Crystals that contain arsenic: maximum zone-centre phonon frequency without LO shift, bulk modulus and Young's modulus

Using MACE-MPA-0 in MACE 0.3.16, we calculated the maximum zone-centre phonon frequency without LO shift, bulk modulus and Young's modulus of 8 crystals that contain arsenic, and the results are listed below.

```
crystal            max. phonon at Γ, no LO shift (cm⁻¹)  bulk modulus (GPa)  Young's modulus (GPa)
B5AsP2N2 (Cm)                                    710.12                 187                    270
Fe3Ir3AsP2 (Pm)                                  375.85                 204                    159
AlNi2As (Pmn2_1)                                 313.31                 132                    125
GaNi2As (Pmc2_1)                                 232.05                 109                    122
Al2B3As5 (R3m)                                   471.55                  75                     90
Al2GaIn4As7 (R3m)                                332.48                  56                     61
In5As4P (Imm2)                                   302.93                  56                     59
Cu4SnAs10 (R3m)                                  234.28                  46                     43
```

Of all entries, B5AsP2N2 has the highest Young's modulus at 270 GPa, and Cu4SnAs10 has the lowest Young's modulus at 43 GPa. A higher bulk modulus mostly comes with a higher Young's modulus in this table, though not in every case. Exceptions exist. Take Fe3Ir3AsP2: its bulk modulus, 204 GPa, is higher than that of B5AsP2N2, 187 GPa. Yet its Young's modulus, 159 GPa, is lower than that of B5AsP2N2, 270 GPa. Splitting the table, the 3 entries that contain phosphorus come out at a mean Young's modulus of 163 GPa, compared with 88 GPa for the remainder.